# Crystals of space group P-4m2 that contain tellurium, lattice parameter a, density and formation energy

For 12 crystals of space group P-4m2 that contain tellurium I computed the lattice parameter a, density and formation energy using PET-MAD-S 1.6 as implemented in UPET. The values are collected below. The mean atomic mass is not a result of the calculations. It follows directly from the formula.

| crystal | a (Å) | density (g/cm³) | formation energy (eV/atom) | mean atomic mass (u) |
|---|---|---|---|---|
| Hg6Te5S | 4.57 | 7.66 | -0.2009 | 156 |
| In3AgSb2Te2 | 4.60 | 5.72 | -0.3035 | 119 |
| In3AgAs2Te2 | 4.40 | 5.73 | -0.3743 | 107 |
| KNaHgTe2 | 5.19 | 4.62 | -0.5863 | 104 |
| Zn3CdTe4 | 4.38 | 5.65 | -0.5843 | 102 |
| MgCdTe2 | 4.60 | 4.73 | -0.8382 | 98 |
| NaLiHgTe2 | 4.75 | 5.27 | -0.6710 | 97 |
| Cd2TeS | 4.38 | 5.31 | -0.6662 | 96 |
| Cd4TeSeS2 | 4.32 | 5.25 | -0.7269 | 90 |
| Zn6Te5S | 4.24 | 5.46 | -0.6356 | 89 |
| Mg3CdTe4 | 4.58 | 4.24 | -0.9611 | 87 |
| Sc3AgAs2Te2 | 4.88 | 4.71 | -0.9484 | 81 |

On the whole, the mean atomic mass is higher where the formation energy is higher. Zn6Te5S does not fit this: its formation energy is higher than that of MgCdTe2 (-0.6356 eV/atom against -0.8382 eV/atom), yet its mean atomic mass is lower (89 u against 98 u). Hg6Te5S has the highest formation energy in the table, -0.2009 eV/atom, and Mg3CdTe4 the lowest, -0.9611 eV/atom.